### A computational survey of outward shift of the neighbours and maximum shift of a host atom in point defects in crystals that contain potassium

Using VASP at the PBEsol level, I obtained the outward shift of the neighbours and maximum shift of a host atom for 11 point defects in crystals that contain potassium, as tabulated below.

| crystal | crystal structure | defect | mean outward shift of neighbours (Å) | max. shift of a host atom (Å) |
|---|---|---|---|---|
| K2PdCl4 | P4/mmm | Pd vacancy, cell of 27 atoms | 0.18 | 0.184 |
| CsKCl2 | Cmcm | Cs-on-K antisite, cell of 32 atoms | 0.17 | 0.237 |
| KLiTa2O6 | R3 | O vacancy (3-fold site), cell of 29 atoms | 0.07 | 0.846 |
| KF | rock salt | F vacancy, cell of 31 atoms | 0.08 | 0.081 |
| KNaI2 | R-3m | K vacancy, cell of 27 atoms | 0.06 | 0.090 |
| KNi2Se2 | I4/mmm | Ni vacancy, cell of 24 atoms | -0.02 | 0.044 |
| K3AuGe4 | Pmmn | Ge vacancy (site 2 of 2), cell of 31 atoms | -0.04 | 0.521 |
| K2V2MnO7 | P-42_1m | V vacancy, cell of 23 atoms | -0.41 | 2.187 |
| KCu4S3 | P4/mmm | Cu vacancy, cell of 31 atoms | -0.07 | 0.149 |
| K2NbSbO6 | Pmm2 | O vacancy (site 3 of 5), cell of 29 atoms | 0.19 | 0.272 |
| KNbO3 | Amm2 | O vacancy (site 2 of 2), −1% biaxial strain in the (100) plane, cell of 29 atoms | 0.09 | 0.137 |

No consistent trend links the maximum shift of a host atom to the outward shift of the neighbours among these crystals.